In this section I turn to 6 crystals that contain niobium. Their volume per atom and density, as listed below, come from calculations with PBE that I carried out in VASP 6.6.1.

\begin{tabular}{lrr}
\hline
crystal & volume per atom (Å³) & density (g/cm³) \\
\hline
Nb4BPS2 (P-3m1) & 15.05 & 6.58 \\
YNb3C3 (P-6m2) & 16.30 & 5.88 \\
Zr3NbC4 (R-3m) & 12.57 & 6.85 \\
Cs4NbAlBr12 (R-3m) & 39.11 & 3.80 \\
TaNb3N4O4 (Cm) & 13.71 & 5.85 \\
TaNb3B3C (R3m) & 11.96 & 8.75 \\
\hline
\end{tabular}

Of the crystals in the table, TaNb3B3C has the highest density, 8.75 g/cm³, and Cs4NbAlBr12 the lowest, 3.80 g/cm³. By and large, density and volume per atom run against each other in this table. Consider Nb4BPS2 and TaNb3N4O4. The density is 6.58 g/cm³ for Nb4BPS2 and 5.85 g/cm³ for TaNb3N4O4, so Nb4BPS2 has the higher density. Its volume per atom, however, is larger: 15.05 Å³, as against 13.71 Å³. Although Nb4BPS2 has the larger volume per atom, it is the denser of the two because its atoms are heavier on average, with a mean atomic mass of 60 u against 48 u for TaNb3N4O4. The mean density is 7.16 g/cm³ for the 3 crystals that contain carbon and 5.41 g/cm³ for all the others. Some of these crystals exist only on paper, and calculations of this kind cannot settle whether all of them can be made.